Table of maximum atomic spin moment and change in volume per atom for point defects in crystals that contain sulfur

The maximum atomic spin moment and change in volume per atom of 8 point defects in crystals that contain sulfur are given below. These values come from calculations with PBEsol in the unnamed plane-wave code.

```
crystal     crystal structure                      defect  max. spin moment of an atom (μB)  change in volume (%)
MnZnS2                 P4/mmm  Cu-doped, cell of 32 atoms                               3.9                 −0.62
Zn4SeS3                 P-43m  Ga-doped, cell of 32 atoms                               0.2                  1.32
CuAsS                    Pnma  Mn-doped, cell of 24 atoms                               3.5                  0.77
PdS                    P4_2/m  Fe-doped, cell of 32 atoms                               2.1                 −0.67
ZnS               zinc blende                     3.7% Rh                               1.5                  0.10
Na2SO4                   Fddd   N-doped, cell of 28 atoms                               0.4                  1.07
Li2S             antifluorite  Cd-doped, cell of 48 atoms                               0.2                  2.71
Li2In2SeS3                 C2                     8.33% P                               0.4                  0.48
```

Compare any two crystals in the table. In most cases, the one with the larger change in volume per atom has the smaller maximum atomic spin moment. An exception to the trend: Mn-doped CuAsS has a larger change in volume per atom than ZnS with 3.7% Rh (0.77 % against 0.10 %), but a larger maximum atomic spin moment (3.5 μB against 1.5 μB). The largest change in volume per atom in the table belongs to Cd-doped Li2S, at 2.71 %. The smallest belongs to Fe-doped PdS, at −0.67 %.